Computed Young's modulus and volume per atom for crystals that contain magnesium

For 12 crystals that contain magnesium I ran PET-MAD-S 1.6 calculations in UPET to get the Young's modulus and volume per atom. The values are in the table.

| crystal | structure | Young's modulus (GPa) | volume per atom (Å³) |
|---|---|---|---|
| Mg3CdTe3Se | Pmm2 | 36 | 32.2 |
| Mg3Zn3Te5Se | P3m1 | 46 | 30.0 |
| Mg3Zn2Cd4Se9 | Cm | 50 | 26.5 |
| MgPb2S3 | P-3m1 | 82 | 23.6 |
| MgS | wurtzite | 53 | 22.7 |
| MgAg2GeS4 | I-4 | 41 | 22.4 |
| MgPbS2 | R-3m | 93 | 22.1 |
| Mg4CuAu3Sn4 | P-43m | 90 | 21.6 |
| Li4Mg8Ga3Ag | Pm-3m | 79 | 18.0 |
| Mg2Cu2AsP | P-6m2 | 50 | 16.2 |
| CsMgF3 | cubic perovskite | 108 | 14.7 |
| CsRbMg2F6 | P4/mmm | 112 | 14.1 |

Crystals with a higher Young's modulus mostly have a smaller volume per atom, though not in every case. Compare MgPb2S3 and Mg2Cu2AsP. The Young's modulus of MgPb2S3 is higher (82 GPa against 50 GPa), and still its volume per atom is larger (23.6 Å³ against 16.2 Å³). Mg3Zn2Cd4Se9 and MgAg2GeS4 also go against the trend. Mg3Zn2Cd4Se9 has the higher Young's modulus of the two (50 GPa against 41 GPa), but its volume per atom is larger than that of MgAg2GeS4 (26.5 Å³ against 22.4 Å³). Mean Young's modulus: 44 GPa over the 3 crystals that contain selenium, 79 GPa over all others.